Table of density, mean nearest-neighbour distance and net spin moment per atom for crystals of space group Pa-3

For 7 crystals of space group Pa-3 the density, mean nearest-neighbour distance and net spin moment per atom were computed with PBEsol, using GPAW, and the results are listed below.

```
crystal  density (g/cm³)  mean nearest-neighbour distance (Å)  net moment per atom (μB)
MoTe2                7.9                                 2.75                     0.665
MnSe2                7.2                                 2.40                     0.344
MoSe2                7.1                                 2.56                     0.634
MoAs2                6.9                                 2.53                     0.669
MoP2                 5.1                                 2.31                     0.644
MnS2                 4.9                                 2.26                     0.334
VS2                  4.0                                 2.38                     0.474
```

The mean nearest-neighbour distance and the density broadly move together here. A larger mean nearest-neighbour distance usually means a higher density, though not in every case. MoSe2 goes against this. Its mean nearest-neighbour distance is larger than that of MnSe2 (2.56 Å against 2.40 Å), yet its density is lower (7.1 g/cm³ against 7.2 g/cm³). Of all the entries, MoTe2 comes out with the largest mean nearest-neighbour distance (2.75 Å) and MnS2 with the smallest (2.26 Å).